**Computed mean nearest-neighbour distance and Poisson's ratio of crystals of space group Cm**

For 7 crystals of space group Cm, the table gives the mean nearest-neighbour distance and Poisson's ratio that VASP yields at the rev-vdW-DF2 level.

| crystal | mean nearest-neighbour distance (Å) | Poisson's ratio |
|---|---|---|
| Sb4TeSe5 | 2.87 | 0.242 |
| HfPtSe2S2 | 2.47 | 0.287 |
| BiP5 | 2.32 | 0.227 |
| AlInSe2 | 2.49 | 0.256 |
| SbP5 | 2.31 | 0.199 |
| AsP5 | 2.28 | 0.191 |
| Ga2SeS | 2.41 | 0.227 |

A higher Poisson's ratio tends to go with a larger mean nearest-neighbour distance in this set. One exception involves HfPtSe2S2 and Sb4TeSe5. The Poisson's ratio of HfPtSe2S2 is higher (0.287 against 0.242), but its mean nearest-neighbour distance is smaller (2.47 Å against 2.87 Å).